Computed density, formation energy and mean nearest-neighbour distance of crystals of space group P-6m2

Here we have 10 crystals of space group P-6m2. Their density, formation energy and mean nearest-neighbour distance were computed with PBEsol, using VASP.

| crystal | density (g/cm³) | formation energy (eV/atom) | mean nearest-neighbour distance (Å) |
|---|---|---|---|
| Sn2SbBr | 5.92 | −0.284 | 3.10 |
| Sc2MoN2O2 | 4.90 | −1.880 | 2.09 |
| LaYAl6 | 3.96 | −0.438 | 2.85 |
| TaWMo2P4 | 7.95 | −0.062 | 2.37 |
| Ca3BiAs2P | 3.45 | −0.479 | 2.74 |
| In7Ag | 7.76 | 0.050 | 3.20 |
| BaYMg4 | 3.14 | −0.033 | 3.23 |
| EuAl9NiPd | 4.36 | −0.380 | 2.53 |
| Hf2CN | 13.46 | −1.376 | 2.25 |
| Nb2AlN3 | 7.12 | −1.203 | 2.14 |

If you compare crystals two at a time, the one with the higher formation energy mostly also has the larger mean nearest-neighbour distance. Look at TaWMo2P4 and LaYAl6 to see that the rule is not strict: TaWMo2P4 has a higher formation energy (−0.062 eV/atom against −0.438 eV/atom), but a smaller mean nearest-neighbour distance (2.37 Å against 2.85 Å). At one end of the mean nearest-neighbour distance range we find BaYMg4 with 3.23 Å, and at the other end Sc2MoN2O2 with 2.09 Å.